Using r2SCAN calculations run in VASP, the formation energy, density and mean nearest-neighbour distance were determined for 8 crystals that contain tin. The results are shown below. Unlike the other columns, the mean atomic mass does not come from the calculations. It is fixed by the formula of each crystal.

```
crystal	structure	formation energy (eV/atom)	density (g/cm³)	mean nearest-neighbour distance (Å)	mean atomic mass (u)
Na2CdSn	P6_3/mmc	-0.28	4.25	3.106	69.3
CdSnBi2	I-42d	0.05	7.04	2.912	162.3
Si2Ge11Sn3	Pm	0.07	5.10	2.470	75.7
SiSn7	P3m1	0.08	5.36	2.746	107.4
Si7GeSn2	R3m	0.12	3.65	2.400	50.7
Cu4SnAs4	P-43m	0.14	6.06	2.405	74.7
GeSn4Pb7	Cm	0.15	7.27	2.864	166.5
Si6Ge2Sn3C	Cm	0.32	4.33	2.321	56.8
```

At 3.106 Å, the mean nearest-neighbour distance of Na2CdSn is largest among these crystals, and at 2.321 Å, that of Si6Ge2Sn3C is smallest. Sorting the crystals by mean nearest-neighbour distance reveals a general tendency for the formation energy to be lower where the mean nearest-neighbour distance is larger. Comparing GeSn4Pb7 with Si2Ge11Sn3 shows a departure from the tendency: GeSn4Pb7 has the larger mean nearest-neighbour distance (2.864 Å versus 2.470 Å) but the higher formation energy (0.15 eV/atom versus 0.07 eV/atom).